None of the values in this table are measured. The shear modulus, transverse speed of sound and bulk modulus of these 9 crystals of space group Pa-3 come from PBE+D3(BJ) calculations carried out in VASP.

| crystal | shear modulus (GPa) | transverse speed of sound (km/s) | bulk modulus (GPa) |
|---|---|---|---|
| RuSe2 | 100 | 3.5 | 153 |
| PtAs2 | 90 | 2.9 | 152 |
| HfS2 | 41 | 2.5 | 113 |
| TiS2 | 38 | 3.3 | 111 |
| NiTe2 | 37 | 2.1 | 89 |
| PtSe2 | 36 | 1.9 | 124 |
| TaSe2 | 35 | 2.0 | 115 |
| ZrSe2 | 27 | 2.2 | 88 |
| ZrTe2 | 20 | 1.8 | 69 |

On the whole, shear modulus and transverse speed of sound move in the same direction here. Crystals with a higher shear modulus mostly show a higher transverse speed of sound. PtSe2 and ZrSe2 run against this: PtSe2 has the higher shear modulus (36 GPa against 27 GPa), yet its transverse speed of sound is lower (1.9 km/s against 2.2 km/s). If we sort the table by shear modulus, RuSe2 comes out on top with 100 GPa and ZrTe2 at the bottom with 20 GPa.